## Minimum direct gap, electron affinity and ionisation energy across a set of films that contain boron

The table lists 8 films that contain boron together with their minimum direct gap, electron affinity and ionisation energy, as calculated with HSE06@PBE in GPAW 26.7.0. All geometries come from an earlier relaxation with r2SCAN.

| crystal | crystal structure | film | minimum direct gap (eV) | electron affinity (eV) | ionisation energy (eV) |
|---|---|---|---|---|---|
| AlGaBAs3(11-20) | P3m1 | 9.6 Å | 1.5 | 4.11 | 5.3 |
| BAs(110) | zinc blende | 11.8 Å | 2.1 | 4.54 | 5.5 |
| AlBN2(010) | Cm | 4.0 Å | 2.5 | 3.15 | 5.7 |
| AlB2N3(010) | Cc | 12.1 Å | 3.9 | 2.36 | 6.2 |
| GaB2N3(100) | Imm2 | 8.2 Å | 3.8 | 3.24 | 6.7 |
| BN(110) | zinc blende | 3.8 Å | 2.2 | 5.21 | 7.2 |
| BSbO4(110) | I4_1/amd | 8.9 Å | 3.4 | 6.13 | 9.5 |
| NaBF4(001) | Cmcm | 3.5 Å | 9.9 | 1.32 | 11.0 |

None of the other crystals reaches the minimum direct gap of NaBF4(001), which is 9.9 eV, and none goes below that of AlGaBAs3(11-20), which is 1.5 eV. Where the ionisation energy is higher, the minimum direct gap is usually larger too. A case that breaks the pattern is BN(110) next to AlB2N3(010). Its ionisation energy is higher, 7.2 eV compared with 6.2 eV, and still its minimum direct gap is smaller, 2.2 eV compared with 3.9 eV.